# Films that contain palladium compared by work function, mean nearest-neighbour distance and surface energy

Calculations with PBE in VASP supplied the work function, mean nearest-neighbour distance and surface energy for the 19 films that contain palladium listed here.

| crystal | crystal structure | film | work function (eV) | mean nearest-neighbour distance (Å) | surface energy (J/m²) |
|---|---|---|---|---|---|
| PdSe2(001) | Pa-3 | 12.4 Å | 4.87 | 2.4783 | 0.201 |
| PdTe(11-20) | NiAs type | 6.3 Å | 4.63 | 2.7000 | 0.441 |
| BaPd2As2(100) | I4/mmm | 4.5 Å | 3.41 | 2.6218 | 0.557 |
| PdSn4(001) | Ccce | 13.1 Å | 4.21 | 2.7408 | 0.616 |
| CoPdSiGe(110) | P4mm | 7.0 Å | 4.65 | 2.3627 | 0.833 |
| PdGe(010) | Pnma | 3.6 Å | 4.74 | 2.5463 | 0.877 |
| Au3Pd(100) | C2/m | 4.7 Å | 5.38 | 2.8451 | 0.921 |
| PdSi(001) | P4/nmm | 10.1 Å | 3.92 | 2.4529 | 0.930 |
| AlNiPdBi(100) | Pmn2_1 | 4.2 Å | 4.29 | 2.4652 | 0.968 |
| MgPd(110) | CsCl type | 9.0 Å | 4.05 | 2.7176 | 1.086 |
| NiPdGe(11-20) | P3m1 | 6.1 Å | 4.70 | 2.3923 | 1.122 |
| AuPd(100) | P4/nmm | 4.3 Å | 4.95 | 2.7452 | 1.282 |
| CuPd(110) | CsCl type | 10.7 Å | 5.04 | 2.5960 | 1.384 |
| Pd2SiGe(010) | Pmc2_1 | 18.8 Å | 4.34 | 2.4714 | 1.414 |
| Pd5PtSi3(010) | Amm2 | 5.6 Å | 4.66 | 2.3951 | 1.417 |
| TiPd3(0001) | P6_3/mmc | 11.3 Å | 4.97 | 2.6473 | 1.483 |
| Cu2Pd5(100) | C2/m | 16.4 Å | 4.88 | 2.6435 | 1.493 |
| NiPd(001) | Pmmn | 16.2 Å | 4.63 | 2.5399 | 1.571 |
| HfPdSi(001) | Pnma | 11.4 Å | 3.86 | 2.5747 | 2.335 |

Within this set, work function and mean nearest-neighbour distance vary without an evident link. Among these crystals, Au3Pd(100) has the largest work function, at 5.38 eV, and BaPd2As2(100) the smallest, at 3.41 eV.